## Minimum direct gaps: values for crystals that contain sulfur

Calculations with WC in GPAW supplied the minimum direct gaps shown below for 10 crystals that contain sulfur. All structures used here had first been relaxed with r2SCAN. Unlike the other columns, the mean atomic mass comes from the formula rather than from the calculations.

| crystal | minimum direct gap (eV) | mean atomic mass (u) |
|---|---|---|
| KCSN (Pbcm) | 4.11 | 24 |
| MgS (wurtzite) | 3.20 | 28 |
| HgSO4 (Pmn2_1) | 1.75 | 49 |
| MgZnSeS (P3m1) | 1.76 | 50 |
| ScAgS2 (P3m1) | 1.78 | 54 |
| Cu2GePbS4 (I-4) | 0.99 | 67 |
| Zn6TeSe3S2 (P3m1) | 0.21 | 68 |
| Zn2TeS (P3m1) | 0.34 | 73 |
| MgHg2S3 (P3m1) | 0.24 | 87 |
| GaBiTeS2 (Imm2) | 1.24 | 94 |

The minimum direct gap ranges from 0.21 eV for Zn6TeSe3S2 to 4.11 eV for KCSN. On the whole, the minimum direct gap is smaller where the mean atomic mass is higher.

One exception is GaBiTeS2: its mean atomic mass of 94 u is higher than the 68 u of Zn6TeSe3S2, but its minimum direct gap, 1.24 eV, is larger than that of Zn6TeSe3S2, 0.21 eV. Crystals that contain tellurium, 3 in number, show a mean minimum direct gap of 0.60 eV, compared with 1.98 eV for the rest.

Calculations of this kind do not show whether all of these crystals can be made, and some exist only on paper.